For 18 crystals that contain tantalum I calculated the density, mean nearest-neighbour distance and formation energy with PBEsol, using the unnamed plane-wave code. The results are in the table. I did not calculate the mean atomic mass. It is fixed by the formula of each crystal.

| crystal | structure | density (g/cm³) | mean nearest-neighbour distance (Å) | mean atomic mass (u) | formation energy (eV/atom) |
|---|---|---|---|---|---|
| Zr2TaGe2 | P4/mbm | 9.43 | 2.6376 | 102 | -0.800 |
| KLiTa2O6 | Fm-3m | 6.75 | 2.1427 | 50 | -2.671 |
| Zr3Ta2MoC6 | P3m1 | 9.58 | 2.2440 | 67 | -0.709 |
| SrCaTa2O6 | P4/mmm | 7.60 | 2.1605 | 59 | -2.900 |
| Ta2GeSn | P3m1 | 10.46 | 2.6771 | 138 | 0.457 |
| Ti2Ta3 | I4/mmm | 12.41 | 2.8015 | 128 | 0.090 |
| TaMoCS | P3m1 | 10.60 | 2.2871 | 80 | -0.477 |
| Ta2NbCN2 | Amm2 | 11.96 | 2.0901 | 82 | -1.008 |
| Ta2I | C2/m | 13.25 | 2.7276 | 163 | 0.378 |
| TaW6 | C2/m | 19.14 | 2.7274 | 183 | -0.061 |
| TaNb2W | Heusler | 13.48 | 2.8034 | 138 | -0.022 |
| SrTaNO2 | Pmm2 | 8.00 | 2.1228 | 63 | -2.437 |
| HfTaNbC3 | P3m1 | 11.90 | 2.2355 | 81 | -0.799 |
| TiTaAlRu | P4mm | 9.48 | 2.6882 | 89 | -0.320 |
| ZrTaV4 | I2_12_12_1 | 8.63 | 2.6198 | 79 | -0.020 |
| TaAl2SbO8 | Cm | 5.67 | 1.8623 | 40 | -2.513 |
| TaNb6 | I4/mmm | 9.99 | 2.8322 | 105 | -0.004 |
| TaCd2N3 | C2/m | 10.00 | 2.1734 | 75 | -0.180 |

I get the highest density for TaW6, at 19.14 g/cm³, and the lowest density for TaAl2SbO8, at 5.67 g/cm³. As a rule in this table, a higher density goes together with a higher mean atomic mass. An exception is TaMoCS: its density is higher than that of Zr2TaGe2 (10.60 g/cm³ against 9.43 g/cm³), yet its mean atomic mass is lower (80 u against 102 u). Although the atoms of Zr2TaGe2 are heavier than those of TaMoCS, Zr2TaGe2 is less dense. The reason is the volume per atom: 17.9 Å³ for Zr2TaGe2 against 12.6 Å³ for TaMoCS. Density is mean atomic mass divided by that volume. HfTaNbC3 and TaNb6 also go against the trend: HfTaNbC3 has the higher density (11.90 g/cm³ against 9.99 g/cm³), yet its mean atomic mass is lower, 81 u against 105 u for TaNb6. Density is mean atomic mass divided by volume per atom. For TaNb6 the mean atomic mass is higher than for HfTaNbC3, but the volume per atom is larger still, 17.5 Å³ against 11.4 Å³. This outweighs the mass, so TaNb6 comes out less dense. For Ta2GeSn I get a density of 10.46 g/cm³ and for TaMoCS one of 10.60 g/cm³, so nearly the same. Their mean atomic masses, 138 u and 80 u, are clearly apart. I split the table: the 4 crystals that contain oxygen average 7.00 g/cm³ in density, the remaining ones 11.45 g/cm³.